This table covers 10 crystals of space group P-43m that contain germanium. Its columns give the maximum zone-centre phonon frequency without LO shift, mean nearest-neighbour distance and minimum optical phonon frequency, computed with LDA using VASP.

| crystal | max. phonon at Γ, no LO shift (cm⁻¹) | mean nearest-neighbour distance (Å) | min. optical phonon at Γ (cm⁻¹) |
|---|---|---|---|
| Ta4GeC3 | 700 | 2.13 | 95.92 |
| Si4GeC3 | 661 | 1.98 | 200.65 |
| Nb4GeC3 | 652 | 2.13 | 113.75 |
| Ge5C3 | 616 | 2.08 | 138.28 |
| Si7Ge | 501 | 2.35 | 109.03 |
| Si3Ge5 | 404 | 2.40 | 82.93 |
| TiSi3Ge4 | 368 | 2.41 | 66.80 |
| TaSi3Ge4 | 359 | 2.42 | 51.76 |
| Mg4GeBr4 | 274 | 2.71 | -73.23 |
| Sr4GeBr4 | 164 | 3.01 | 38.36 |

Sr4GeBr4 has the largest mean nearest-neighbour distance here, 3.01 Å. Si4GeC3 has the smallest, 1.98 Å. Put the mean nearest-neighbour distance next to the minimum optical phonon frequency. Where the mean nearest-neighbour distance is larger, the minimum optical phonon frequency is mostly lower. Not every pair follows this. For Si7Ge, the mean nearest-neighbour distance is 2.35 Å, above the 2.13 Å of Ta4GeC3. But the minimum optical phonon frequency of Si7Ge is 109.03 cm⁻¹, which is higher than the 95.92 cm⁻¹ of Ta4GeC3. Here is how to read a minus sign in this table. It marks an imaginary phonon frequency. An imaginary frequency means the structure is not stable in this form.